For this report I calculated the formation energy, volume per atom and density of 8 crystals of four elements, using PBE in VASP 6.6.1, and the results are gathered in the table below. The column for mean atomic mass follows from the formula alone and did not need any calculation.

```
crystal             formation energy (eV/atom)  volume per atom (Å³)  density (g/cm³)  mean atomic mass (u)
Ta3Cr2WC6 (P3)                            0.05                 11.09            11.26                  75.2
TaNb2Co8Mo (P3m1)                        -0.13                 12.55            10.30                  77.8
In2AgAuSn2 (P-6m2)                        0.01                 24.10             8.87                 128.7
Zr2HfGeO8 (P2/m)                         -2.95                 12.18             6.38                  46.8
AlGa2InAs4 (Cm)                          -0.33                 25.07             4.81                  72.6
AlGa3SbAs3 (R3m)                         -0.30                 25.23             4.79                  72.8
AlAgSi2N4 (I-4)                          -0.75                 10.73             4.78                  30.9
CaLi4CdGe2 (R-3m)                        -0.32                 17.96             3.76                  40.7
```

The data suggest that the mean atomic mass tends to increase with the density, even if not every crystal follows this. Ta3Cr2WC6 goes against this. Its density is higher than that of In2AgAuSn2 (11.26 g/cm³ against 8.87 g/cm³), yet its mean atomic mass is lower (75.2 u against 128.7 u). Although the atoms of In2AgAuSn2 are heavier, it is the less dense of the two because they take up more room, with a volume per atom of 24.10 Å³ compared with 11.09 Å³ for Ta3Cr2WC6. Density is the mean atomic mass divided by the volume per atom, so this fully accounts for the difference. The density is highest for Ta3Cr2WC6, at 11.26 g/cm³, and lowest for CaLi4CdGe2, at 3.76 g/cm³.